A table of 9 point defects in crystals that contain indium is given below, with the substitution energy, distance to the site's neighbours and change in volume per atom of each. These quantities were computed with r2SCAN, and the unnamed code was used for the calculations.

| crystal | crystal structure | defect | substitution energy (eV) | mean distance to neighbours (Å) | change in volume (%) |
|---|---|---|---|---|---|
| InN | wurtzite | Si-doped, cell of 36 atoms | -1.92 | 1.8011 | -2.4 |
| GaIn4SbP4 | R3m | O-doped, cell of 30 atoms | -0.69 | 2.2502 | -2.3 |
| MgInAg2F7 | Imma | Ti-doped, cell of 44 atoms | -3.46 | 1.9544 | -1.1 |
| In4CuAg3Te8 | P-4 | Ge-doped, cell of 32 atoms | 1.62 | 2.7694 | -0.4 |
| InP | wurtzite | As-doped, cell of 36 atoms | 0.01 | 2.6204 | 0.6 |
| In4PN3 | P-43m | Si-doped, cell of 32 atoms | 2.70 | 2.4575 | 0.7 |
| Al2InSb3 | Cm | Ge-doped, cell of 24 atoms | 1.30 | 2.7534 | 0.7 |
| In2O3 | R3m | Pb-doped, cell of 35 atoms | 2.59 | 2.1429 | 1.5 |
| In2Ag2Se3S | C2 | Cl-doped, cell of 32 atoms | 0.54 | 2.8687 | 2.3 |

When the crystals are compared in pairs, the one with the larger change in volume per atom usually also has the higher substitution energy. An exception to this tendency is formed by Cl-doped In2Ag2Se3S and Si-doped In4PN3. The change in volume per atom of Cl-doped In2Ag2Se3S is larger (2.3 % against 0.7 %), yet its substitution energy (0.54 eV) is lower than that of Si-doped In4PN3 (2.70 eV). Of all crystals in the table, Cl-doped In2Ag2Se3S has the largest change in volume per atom, 2.3 %, while Si-doped InN has the smallest change in volume per atom, -2.4 %. Neutral defects are assumed, and the defect energies are calculated for atoms exchanged with the pure elements.